## Computed change in volume per atom and distance to the site's neighbours of point defects in crystals that contain manganese

This table holds calculated values, not measured ones: the change in volume per atom and distance to the site's neighbours of 11 point defects in crystals that contain manganese, obtained with LDA in VASP.

| crystal | crystal structure | defect | change in volume (%) | mean distance to neighbours (Å) |
|---|---|---|---|---|
| MnCr2S4 | I4_1/amd | Bi-doped, cell of 28 atoms | 5.7 | 2.581 |
| MnCr2O4 | I4_1md | Sn-doped, cell of 28 atoms | 3.2 | 2.084 |
| TiMnIn2O6 | P-6m2 | Pb-doped, cell of 30 atoms | 2.2 | 2.490 |
| Sr2TiMnO6 | Fm-3m | F-doped, cell of 40 atoms | 0.4 | 2.004 |
| HfMnCoNi | F-43m | 25% Fe | −0.1 | 2.548 |
| MnCo2 | CdI2 type | Ni-doped, cell of 27 atoms | −0.1 | 2.404 |
| Sr2MnO4 | I4/mmm | Fe-doped, cell of 28 atoms | −0.1 | 1.876 |
| MnCo2Si | Heusler | 25% Fe | −0.7 | 2.379 |
| HfTiMn2O6 | R3 | Nb-doped, cell of 40 atoms | −0.8 | 2.029 |
| KLiMnO2 | C2/m | Fe-doped, cell of 30 atoms | −1.0 | 1.986 |
| MnBi | NiAs type | 25% Sb | −4.0 | 2.673 |

There is no clear tendency linking the distances to the site's neighbours and the changes in volume per atom of these crystals.